The table lists 11 crystals of space group I4/mmm with their elastic constant C11 and elastic constant C12. We calculated these values with MACE-MPA-0, using MACE 0.3.16.

| crystal | C11 (GPa) | C12 (GPa) |
|---|---|---|
| YSc2GaN4 | 307.54 | 88.7 |
| V7Fe | 303.84 | 192.2 |
| Fe5Cu3 | 279.98 | 63.5 |
| ThAl8Fe4 | 251.59 | 26.7 |
| LaFe2As2 | 204.20 | 80.8 |
| Fe2CoNi2 | 189.82 | 190.8 |
| Zn2AlCu5 | 141.51 | 100.2 |
| K2PdF4 | 69.76 | 22.6 |
| K5Sr2Sb3 | 32.48 | 13.8 |
| K5Sr2As3 | 32.38 | 17.2 |
| K5Sr2Bi3 | 28.83 | 12.0 |

YSc2GaN4 has the highest elastic constant C11 in the table, at 307.54 GPa. K5Sr2Bi3 has the lowest, at 28.83 GPa. In most cases, the crystals with a higher elastic constant C11 also have a higher elastic constant C12. Fe5Cu3 and Fe2CoNi2 form an exception. Fe5Cu3 leads in elastic constant C11, with 279.98 GPa against 189.82 GPa. Its elastic constant C12 is lower nonetheless, with 63.5 GPa against 190.8 GPa. For the 4 crystals that contain potassium, the elastic constant C11 averages 40.86 GPa. For the others, it averages 239.78 GPa. YSc2GaN4 and V7Fe nearly match in elastic constant C11 (307.54 GPa against 303.84 GPa). In elastic constant C12 they differ clearly (88.7 GPa against 192.2 GPa). Moving one element down its group gives K5Sr2As3 32.38 GPa, K5Sr2Sb3 32.48 GPa, K5Sr2Bi3 28.83 GPa. The elastic constant C11 is not monotonic along this series.